Here are 11 point defects in crystals that contain carbon with their density of states near the Fermi level, substitution energy, change in volume per atom and distance to the site's neighbours. Every value comes from an r2SCAN calculation run in VASP.

```
crystal	crystal structure	defect	DOS within 0.4 eV of the Fermi level (states/eV per atom)	substitution energy (eV)	change in volume (%)	mean distance to neighbours (Å)
Si5C	P-6m2	P-doped, cell of 36 atoms	0.2	-0.31	-0.28	2.27
YC2	I4/mmm	Zr-doped, cell of 24 atoms	0.3	0.89	-2.52	2.54
SnGeSiC	P6_3mc	Ga-doped, cell of 32 atoms	0.1	0.26	-0.04	2.40
HfNbC2	P4/mmm	Ta-doped, cell of 32 atoms	0.3	0.85	-0.68	2.24
HfWCN	P3m1	F-doped, cell of 36 atoms	0.3	-0.91	0.76	2.34
TaC	rock salt	Ge-doped, cell of 54 atoms	0.3	4.31	2.10	2.44
ZrC	rock salt	W-doped, cell of 32 atoms	0.2	1.94	-1.75	2.25
Zr3TiC4	Pm-3m	Cl-doped, cell of 32 atoms	0.2	0.45	2.48	2.49
Ti4AlAsC2	P-6m2	Ga-doped, cell of 32 atoms	0.5	-0.20	-0.19	3.00
ZrHfCN	R3m	Ti-doped, cell of 28 atoms	0.2	0.44	-1.36	2.27
W2MoC3	P-6m2	B-doped, cell of 24 atoms	0.2	0.81	0.70	2.22
```

No crystal in the table exceeds the change in volume per atom of Cl-doped Zr3TiC4, at 2.48 %, and none falls below that of Zr-doped YC2, at −2.52 %. Whatever the change in volume per atom, the substitution energy seems to go its own way in this table.